Calculated work function and maximum atomic spin moment of films with (0001) faces

We calculated the work function and maximum atomic spin moment of 9 films with (0001) faces with r2SCAN. The runs were done in VASP. The table shows the results. All structures had been relaxed with PBEsol first. That is a different method from the one used here.

```
crystal       crystal structure                     film  work function (eV)  max. spin moment of an atom (μB)
VSi2(0001)               P6_422                   12.6 Å               4.157                               1.3
Mn3Sn(0001)            P6_3/mmc                    4.2 Å               4.238                               3.5
Fe3Ni2(0001)               R-3m                    4.0 Å               4.513                               2.9
GaFe3(0001)            P6_3/mmc                    4.1 Å               4.798                               2.8
GaCo3(0001)            P6_3/mmc                    6.1 Å               4.888                               1.8
Ni(0001)                    hcp                    6.0 Å               4.911                               0.8
CoNiPt(0001)                  –  12 Å, Pt at the surface               4.971                               2.0
Co(0001)               P6_3/mmc                    4.0 Å               5.026                               1.8
Co2Ni(0001)           CdI2 type                    6.0 Å               5.191                               2.0
```

The maximum atomic spin moment varies without a clear pattern as the work function changes. The largest value of the maximum atomic spin moment is 3.5 μB, for Mn3Sn(0001). The smallest is 0.8 μB, for Ni(0001).